The following table reports calculated values of the shear modulus, volume per atom, heat capacity at 300 K and Poisson's ratio for 9 crystals of space group Im-3m, obtained at the PBEsol level in Quantum ESPRESSO.

\begin{tabular}{lrrrr}
\hline
crystal & shear modulus (GPa) & volume per atom (Å³) & isobaric heat capacity at 300 K (J/(K·mol of atoms)) & Poisson's ratio \\
\hline
TiRu4Si3 & 142.8 & 12.6 & 22 & 0.28 \\
Ti3Ru4Si & 128.0 & 13.6 & 23 & 0.28 \\
Al4RhIr3 & 115.0 & 13.3 & 23 & 0.29 \\
ScTi3Ru4 & 104.5 & 14.5 & 23 & 0.29 \\
Al4Rh3Ir & 103.7 & 13.2 & 23 & 0.30 \\
Sc3ZrRu4 & 74.0 & 16.1 & 24 & 0.31 \\
YSc3Ag4 & 32.5 & 20.3 & 25 & 0.33 \\
Mg3CdAg4 & 29.4 & 17.8 & 25 & 0.34 \\
Mg4TlAg3 & 22.4 & 18.9 & 25 & 0.34 \\
\hline
\end{tabular}

Taken together, the entries show the volume per atom growing with the heat capacity at 300 K in most cases, so that a higher heat capacity at 300 K mostly goes with a larger volume per atom. The largest volume per atom in the set belongs to YSc3Ag4 (20.3 Å³), and the smallest to TiRu4Si3 (12.6 Å³). A mean volume per atom of 19.0 Å³ is found for the 3 crystals that contain silver, whereas the others reach an average of 13.9 Å³.